The table lists the Poisson's ratio and longitudinal speed of sound of 20 crystals of space group P4/mmm, which I calculated with PBEsol in VASP.

| crystal | Poisson's ratio | longitudinal speed of sound (km/s) |
|---|---|---|
| In2Pd | 0.3720 | 3.5 |
| Al6CuW | 0.3913 | 5.2 |
| Al2CoAg | 0.3057 | 5.7 |
| Mn2FeNi | 0.3101 | 6.0 |
| YMg2SbC | 0.1857 | 6.0 |
| YSc5N6 | 0.1950 | 9.3 |
| NbVC2 | 0.2206 | 9.3 |
| Li2HCl | 0.1893 | 6.7 |
| Ca3MgO4 | 0.2166 | 8.3 |
| MgZr2P3Cl | 0.2746 | 6.4 |
| Zr2BC | 0.2391 | 7.6 |
| HfAl | 0.2656 | 4.7 |
| Pt2SeS | 0.4022 | 4.1 |
| NbVMo2 | 0.3398 | 6.2 |
| AlCuIr2 | 0.3168 | 5.2 |
| NbCu2Pt | 0.4393 | 4.3 |
| LaMgNO | 0.2625 | 6.4 |
| Y2InCu | 0.2989 | 4.2 |
| ZrMoCN | 0.2531 | 8.2 |
| NbPtRu2 | 0.2582 | 6.2 |

The mean longitudinal speed of sound is 8.0 km/s for the 3 crystals that contain nitrogen and 5.9 km/s for the remaining ones. Broadly, the Poisson's ratio falls as the longitudinal speed of sound rises across the table, though not in every case. NbVMo2 and HfAl go against this. NbVMo2 has the higher longitudinal speed of sound of the two (6.2 km/s against 4.7 km/s), but its Poisson's ratio of 0.3398 is higher than the 0.2656 of HfAl. ZrMoCN and YMg2SbC are a further exception: ZrMoCN has the higher longitudinal speed of sound (8.2 km/s against 6.0 km/s), yet its Poisson's ratio is higher than that of YMg2SbC (0.2531 against 0.1857).